Below are the mean nearest-neighbour distance and surface energy of 6 films that contain palladium, all computed with PET-OMat-S using UPET 0.3.1.

```
crystal          crystal structure    film  mean nearest-neighbour distance (Å)  surface energy (J/m²)
ZrFePdSi2(100)               I-4m2   7.7 Å                               2.3978                  1.905
NiPdSi(110)           half-Heusler   3.9 Å                               2.3408                  1.356
CoPdGe2(100)                Pmn2_1   8.5 Å                               2.3763                  1.260
CoPdAs(001)                   Pnma  10.4 Å                               2.3920                  1.226
Mn2AgPdAs2(001)              P-4m2  19.5 Å                               2.6548                  0.543
PdBi2(100)                  I4/mmm   6.7 Å                               2.8343                  0.458
```

ZrFePdSi2(100) has the highest surface energy in the table, 1.905 J/m², and PdBi2(100) the lowest surface energy, 0.458 J/m². A higher surface energy tends to go with a smaller mean nearest-neighbour distance. ZrFePdSi2(100) goes against this: its surface energy is higher than that of CoPdGe2(100) (1.905 J/m² against 1.260 J/m²), yet its mean nearest-neighbour distance is larger (2.3978 Å against 2.3763 Å).